Comparison of crystals of three elements by calculated volume per atom, entropy at 298 K and Poisson's ratio

Calculations with PET-OMAD-S in UPET were carried out for 16 crystals of three elements. The resulting volume per atom, entropy at 298 K and Poisson's ratio are summarized in the table.

```
crystal      structure  volume per atom (Å³)  entropy at 298 K (J/(K·mol of atoms))  Poisson's ratio
In3AsP2           Imm2                 26.30                                  34.45             0.29
Ti2BeRu         P4/mmm                 13.51                                  24.66             0.33
BaHgO2            R-3m                 23.48                                  35.04             0.38
CsK3Cl4          Pm-3m                 33.88                                  47.06             0.29
ZrPtSi            Pnma                 16.05                                  29.82             0.28
MgHgS2             R3m                 23.85                                  35.05             0.38
AlIn3As4         P-4m2                 26.81                                  36.77             0.30
LiAl2Ru        Heusler                 13.31                                  23.69             0.29
Mg3ZnSe4            Cm                 25.19                                  35.22             0.36
Sc4SbP3          Pm-3m                 19.78                                  27.63             0.27
LiGaTe2          I-42d                 29.30                                  38.52             0.32
ScPdSb    half-Heusler                 20.76                                  34.56             0.31
BaAuSb        P6_3/mmc                 30.11                                  50.01             0.26
MgGeP2           I-42d                 21.94                                  26.46             0.31
AlIn3P4          P-43m                 24.05                                  29.80             0.30
Sn3PbTe4         Pm-3m                 31.65                                  51.85             0.28
```

A broad positive relation between entropy at 298 K and volume per atom is seen: the crystals with a higher entropy at 298 K mostly show a larger volume per atom. One deviation is seen for ZrPtSi compared with MgGeP2: the entropy at 298 K is higher for ZrPtSi (29.82 J/(K·mol of atoms)) than for MgGeP2 (26.46 J/(K·mol of atoms)), whereas the volume per atom of ZrPtSi (16.05 Å³) is smaller than that of MgGeP2 (21.94 Å³). Values of the volume per atom range from 13.31 Å³ for LiAl2Ru to 33.88 Å³ for CsK3Cl4.